For 11 crystals of space group I-4m2, the table lists mean nearest-neighbour distance and band gap as calculated at the r2SCAN level in VASP.

```
crystal,mean nearest-neighbour distance (Å),band gap (eV)
CoNi2Pd3Si3,2.394,0.00
GeBi2S4,2.745,0.00
Al2BN3,1.765,3.60
SmGa3Ag,2.689,0.00
B7As2N5,1.685,0.45
W2Si3C5,1.925,0.00
Si7Pb3,2.523,0.00
CdHgTeSe,2.722,0.00
SnBi,3.183,0.00
B3Sb2As,2.192,0.83
Al2BSb3,2.519,0.31
```

I find the largest value of mean nearest-neighbour distance for SnBi, 3.183 Å, and the smallest for B7As2N5, 1.685 Å. On the whole, the mean nearest-neighbour distance falls as the band gap rises, though not for every pair. Al2BSb3 and W2Si3C5 go against this: Al2BSb3 has the larger band gap of the two (0.31 eV against 0.00 eV), yet its mean nearest-neighbour distance is larger (2.519 Å against 1.925 Å).